For this exercise we take 9 films with (010) faces that contain nitrogen and tabulate their ionisation energy, minimum direct gap, surface energy and electron affinity, values that were calculated with PBE using GPAW.

| crystal | crystal structure | film | ionisation energy (eV) | minimum direct gap (eV) | surface energy (J/m²) | electron affinity (eV) |
|---|---|---|---|---|---|---|
| LuSc2N3(010) | Immm | 4.6 Å | 3.1 | 0.5 | 1.123 | 2.656 |
| Ti2N2O(010) | Cmc2_1 | 12.1 Å | 4.6 | 2.0 | 1.313 | 2.737 |
| MgSiN2(010) | Pna2_1 | 6.5 Å | 5.4 | 3.0 | 1.899 | 2.754 |
| Sc4InN5(010) | Immm | 4.6 Å | 3.9 | 1.1 | 1.004 | 2.789 |
| ScAl2GaN4(010) | Cm | 8.1 Å | 5.0 | 2.2 | 1.677 | 2.789 |
| Sc2AlIn2N5(010) | Imm2 | 6.9 Å | 4.2 | 0.9 | 0.850 | 3.271 |
| MgGeN2(010) | Pna2_1 | 10.0 Å | 5.5 | 2.1 | 1.653 | 3.399 |
| ScInN2(010) | Cmmm | 11.5 Å | 3.8 | 0.7 | 0.916 | 3.639 |
| ZnGeN2(010) | Pna2_1 | 6.5 Å | 5.9 | 1.7 | 1.570 | 4.408 |

There is a general tendency for the surface energy to be higher in crystals whose minimum direct gap is larger, even if not every pair follows it. One exception is Sc2AlIn2N5(010) compared with LuSc2N3(010). Its minimum direct gap of 0.9 eV exceeds the 0.5 eV of LuSc2N3(010), while its surface energy of 0.850 J/m² is lower than the 1.123 J/m² of LuSc2N3(010). Among the crystals, 3 contain indium. Their mean surface energy is 0.923 J/m², against 1.539 J/m² for the others.